# Effective electron masses for a set of crystals of space group Fm-3m

Here we look at 9 crystals of space group Fm-3m. Their effective electron masses were calculated in GPAW with r2SCAN, and the table below shows the results. The column with the mean atomic mass is derived from the formula and does not come from the calculations.

| crystal | electron mass (mₑ) | mean atomic mass (u) |
|---|---|---|
| Na2NbBiO6 | 0.273 | 44 |
| Rb2InAgCl6 | 0.301 | 61 |
| Ag2SnBr6 | 0.478 | 90 |
| Na3AlF6 | 0.578 | 21 |
| NiWPb2O6 | 2.271 | 75 |
| Na2TeBr6 | 0.370 | 73 |
| Sr2ZrHfO6 | 0.507 | 54 |
| Rb2SnBr6 | 0.367 | 85 |
| Na2YAgBr6 | 0.395 | 72 |

Knowing the mean atomic mass of a crystal here tells you little about its effective electron mass, since the two show no clear connection.